Calculated band gaps for crystals of four elements

Here are 11 crystals of four elements with their band gaps. The values come from HSE06@PBE calculations run in GPAW. The structures themselves come from an earlier relaxation with r2SCAN+D3(BJ), not with the method used here. The mean atomic mass column comes straight from the formula, not from the calculations. One caveat: these calculations say nothing about whether every crystal here can be made, and some are purely hypothetical.

| crystal | structure | mean atomic mass (u) | band gap (eV) |
|---|---|---|---|
| ZrHf2SeS5 | P3m1 | 76.4 | 1.4 |
| AlGaBN3 | Cm | 24.9 | 2.8 |
| Bi5SbTe5Se4 | P3m1 | 141.4 | 0.7 |
| WMoSe3S | Cm | 91.5 | 1.3 |
| Zr2Sn2SeS7 | P3m1 | 60.3 | 1.3 |
| LuBiS2O | P4/nmm | 92.8 | 1.1 |
| ZrSnSe2S2 | P3m1 | 72.0 | 1.3 |
| Na2Bi2SO3 | Imm2 | 68.0 | 2.2 |
| BiSbTe2Se | Pm | 133.0 | 0.5 |
| Al2Ga6TeSe7 | P3m1 | 72.0 | 1.2 |
| Pt2Sn2SeS7 | Cm | 77.6 | 1.6 |

AlGaBN3 has the largest band gap in the table (2.8 eV), and BiSbTe2Se has the smallest band gap (0.5 eV). There is a general tendency for the mean atomic mass to be lower where the band gap is larger, with some exceptions. A case that breaks the pattern is Pt2Sn2SeS7. Its band gap is larger than that of Zr2Sn2SeS7 (1.6 eV vs. 1.3 eV), and still its mean atomic mass is higher, 77.6 u against 60.3 u for Zr2Sn2SeS7. Likewise for WMoSe3S and Al2Ga6TeSe7, the band gap is larger for WMoSe3S (1.3 eV, compared with 1.2 eV for Al2Ga6TeSe7), and still the mean atomic mass of WMoSe3S is higher (91.5 u, compared with 72.0 u).